Table of distance to the site's neighbours, substitution energy and change in volume per atom for carbon-doped crystals

I used MACE with MACE-MPA-0+D3(BJ) to calculate the distance to the site's neighbours, substitution energy and change in volume per atom for 7 carbon-doped crystals. The table gives the values I obtained.

```
crystal     crystal structure                     defect  mean distance to neighbours (Å)  substitution energy (eV)  change in volume (%)
Si3Ge3N8                   Cc  C-doped, cell of 28 atoms                             1.81                       2.8                  0.95
AlN                  wurtzite  C-doped, cell of 48 atoms                             1.90                       3.7                  0.43
Ge3N4                   Fd-3m  C-doped, cell of 28 atoms                             1.95                       2.5                  0.82
Cu2ZnSnSe4              I-42m  C-doped, cell of 32 atoms                             1.97                       3.4                 −3.89
ZnS                  wurtzite  C-doped, cell of 48 atoms                             2.03                       5.5                 −1.27
InAlN2                   P3m1  C-doped, cell of 36 atoms                             2.05                       3.1                  0.64
Y2ScInN4                I-4m2  C-doped, cell of 32 atoms                             2.38                       3.4                  0.44
```

At the top of the range for substitution energy is C-doped ZnS with 5.5 eV, and at the bottom is C-doped Ge3N4 with 2.5 eV. As far as I can see, the substitution energy tends to be lower where the change in volume per atom is larger, with some exceptions. I noticed at least one case that does not fit. With 0.43 %, the change in volume per atom of C-doped AlN is larger than the −3.89 % of C-doped Cu2ZnSnSe4, but the substitution energy of C-doped AlN is higher, at 3.7 eV against 3.4 eV.

Here the defects carry no charge, and their energies assume that atoms are exchanged with the pure elements.